## Crystals of space group P4/mmm: density of states near the Fermi level and Fermi velocity

For 12 crystals of space group P4/mmm we tabulate the density of states near the Fermi level and Fermi velocity. These are computed results, obtained with PBEsol using Elk. Before these calculations, the structures were relaxed using r2SCAN, which is not the method used for the values here. The column of mean atomic masses needs no calculation, since it comes straight from the formula.

| crystal | DOS within 0.2 eV of the Fermi level (states/eV per atom) | mean Fermi velocity (×10⁵ m/s) | mean atomic mass (u) |
|---|---|---|---|
| TiTaRu2 | 0.81 | 3.205 | 107.7 |
| Ru2WMo | 1.03 | 5.166 | 120.5 |
| CuMo | 0.70 | 5.661 | 79.7 |
| MoSiN2 | 0.57 | 5.850 | 38.0 |
| ZrTiCN | 0.33 | 6.121 | 41.3 |
| TaAl2Cu | 0.26 | 6.486 | 74.6 |
| Rh2WMo | 0.49 | 7.024 | 121.4 |
| HfGeN2 | 0.37 | 7.180 | 69.8 |
| HfTiN2 | 0.40 | 7.529 | 63.6 |
| ZrHfN2 | 0.31 | 10.041 | 74.4 |
| CuAu | 0.31 | 10.772 | 130.3 |
| InAg | 0.33 | 12.441 | 111.3 |

The density of states near the Fermi level and the Fermi velocity tend to move in opposite directions: a higher density of states near the Fermi level mostly goes with a lower Fermi velocity. Compare InAg with TaAl2Cu. The density of states near the Fermi level is 0.33 states/eV per atom for InAg and 0.26 states/eV per atom for TaAl2Cu, so InAg has the higher density of states near the Fermi level, but its Fermi velocity is higher: 12.441 ×10⁵ m/s against 6.486 ×10⁵ m/s. HfTiN2 also departs from the pattern when set against ZrTiCN: its density of states near the Fermi level is higher (0.40 states/eV per atom against 0.33 states/eV per atom), yet its Fermi velocity is higher (7.529 ×10⁵ m/s against 6.121 ×10⁵ m/s). If we separate out the 4 crystals that contain molybdenum, their mean density of states near the Fermi level comes to 0.70 states/eV per atom, compared with 0.39 states/eV per atom for the rest.